## Elemental crystals and their calculated density and volume per atom

This table reports calculated density and volume per atom for 18 elemental crystals. The calculations used PBEsol+D3 in GPAW.

```
crystal,density (g/cm³),volume per atom (Å³)
Sb (R-3m),6.89,29.36
Pb (fcc),11.88,28.97
Sb (Pm-3m),7.13,28.35
Sn (Immm),7.64,25.81
Sb (hcp),7.95,25.44
Sb (fcc),7.98,25.33
Cl (Cmce),2.49,23.60
Hf (hcp),14.02,21.14
Ge (Ia-3),5.80,20.79
As (Pm-3m),6.49,19.16
Ti (hcp),4.96,16.04
Ag (fcc),11.17,16.03
Al (fcc),2.82,15.90
Pt (fcc),22.16,14.62
Cu (P6_3/mmc),9.58,11.01
Ni (fcc),9.52,10.24
Be (hcp),1.99,7.53
C (P6_3/mmc),3.57,5.58
```

The table reveals no consistent connection between volume per atom and density. The relation used throughout is that density equals the mean atomic mass over the volume per atom, where u and Å³ are converted to g/cm³ by the factor 1.6605. Sb (R-3m) has the largest volume per atom in the table (29.36 Å³), and C the smallest volume per atom (5.58 Å³). The 4 crystals that contain antimony have a mean volume per atom of 27.12 Å³, the others one of 16.89 Å³. With almost equal volume per atom, 16.03 Å³ for Ag and 15.90 Å³ for Al, the two crystals still differ markedly in density, at 11.17 g/cm³ and 2.82 g/cm³.